**Summary of lattice parameter c, mean nearest-neighbour distance and minimum direct gap for crystals of space group P-4m2 that contain selenium**

The table lists the lattice parameter c, mean nearest-neighbour distance and minimum direct gap of 7 crystals of space group P-4m2 that contain selenium, calculated with MS2 in VASP 6.6.1.

<table>
<tr><th>crystal</th><th>c (Å)</th><th>mean nearest-neighbour distance (Å)</th><th>minimum direct gap (eV)</th></tr>
<tr><td>CdPbSe2</td><td>6.66</td><td>2.742</td><td>1.29</td></tr>
<tr><td>HgPbSe2</td><td>6.60</td><td>2.751</td><td>0.88</td></tr>
<tr><td>Cd2SeS</td><td>5.99</td><td>2.579</td><td>1.12</td></tr>
<tr><td>ZnCdSe2</td><td>5.98</td><td>2.510</td><td>1.14</td></tr>
<tr><td>MgHgSe2</td><td>5.94</td><td>2.595</td><td>0.94</td></tr>
<tr><td>Mg2SeS</td><td>5.78</td><td>2.486</td><td>3.47</td></tr>
<tr><td>Zn2SeS</td><td>5.53</td><td>2.366</td><td>2.00</td></tr>
</table>

CdPbSe2 had the largest lattice parameter c, 6.66 Å, and Zn2SeS the smallest, 5.53 Å. As a tendency, crystals with a larger mean nearest-neighbour distance also showed a larger lattice parameter c.

A counterexample was HgPbSe2 compared with CdPbSe2. Its mean nearest-neighbour distance of 2.751 Å exceeded the 2.742 Å of CdPbSe2, but its lattice parameter c of 6.60 Å was smaller than the 6.66 Å of CdPbSe2. Taken as a group, the 3 crystals that contain sulfur averaged 5.77 Å in lattice parameter c, the remaining ones 6.29 Å.